Computed values of Young's modulus, mean nearest-neighbour distance and longitudinal speed of sound for crystals of space group Cmmm

The table below lists the Young's modulus, mean nearest-neighbour distance and longitudinal speed of sound of 11 crystals of space group Cmmm, as calculated with EAM in LAMMPS 22 Jul 2025.

| crystal | Young's modulus (GPa) | mean nearest-neighbour distance (Å) | longitudinal speed of sound (km/s) |
|---|---|---|---|
| Fe2Ni9Pt | 191 | 2.474 | 5.151 |
| CoNi2Pd | 159 | 2.574 | 4.981 |
| Fe9Pd2Pt | 121 | 2.577 | 4.493 |
| Co3Pd | 158 | 2.586 | 5.141 |
| Fe2Ni2PdPt3 | 150 | 2.598 | 4.313 |
| Fe2PdPt | 158 | 2.624 | 4.531 |
| CuPd3 | 137 | 2.712 | 4.678 |
| AgPd3 | 120 | 2.772 | 4.429 |
| AuPd3 | 115 | 2.784 | 4.111 |
| TaW | 275 | 2.790 | 4.628 |
| ZrTaMo | 176 | 2.818 | 4.921 |

A tendency can be seen in the table: where the longitudinal speed of sound is higher, the Young's modulus is usually higher too. An exception to this is found in Co3Pd and TaW. The longitudinal speed of sound of Co3Pd is higher (5.141 km/s against 4.628 km/s), yet its Young's modulus is lower, at 158 GPa compared with 275 GPa.